Crystals of three elements: calculated static permittivity, refractive index and Debye temperature

Calculations with PBEsol in Quantum ESPRESSO 7.5 supply the static permittivity, refractive index and Debye temperature of the 8 crystals of three elements gathered in the following table.

```
crystal           static relative permittivity  long-wavelength refractive index  elastic Debye temperature (K)
AlInS3 (R3c)                              18.1                               2.9                         385.61
ScInN2 (P-4m2)                            12.3                               2.6                         394.51
Zn4SeS3 (P-43m)                            9.3                               2.5                         330.27
MgZnS2 (P-4m2)                             7.8                               2.2                         339.37
MgZnO2 (P-6m2)                            11.7                               2.0                         506.09
Ba3SrCl8 (Pm-3m)                           7.7                               1.7                         206.99
Na4Br3Cl (Pm-3m)                           7.1                               1.7                         231.37
Li2HF (C2/m)                              10.2                               1.7                         835.91
```

Broadly, the static permittivity and the Debye temperature move in the same direction: the higher the one, the higher the other, with some exceptions. One exception is AlInS3: its static permittivity is higher than that of Li2HF (18.1 against 10.2), yet its Debye temperature, 385.61 K, is lower than that of Li2HF, 835.91 K. At the top of the range in Debye temperature stands Li2HF with 835.91 K, while Ba3SrCl8, with 206.99 K, sits at the bottom.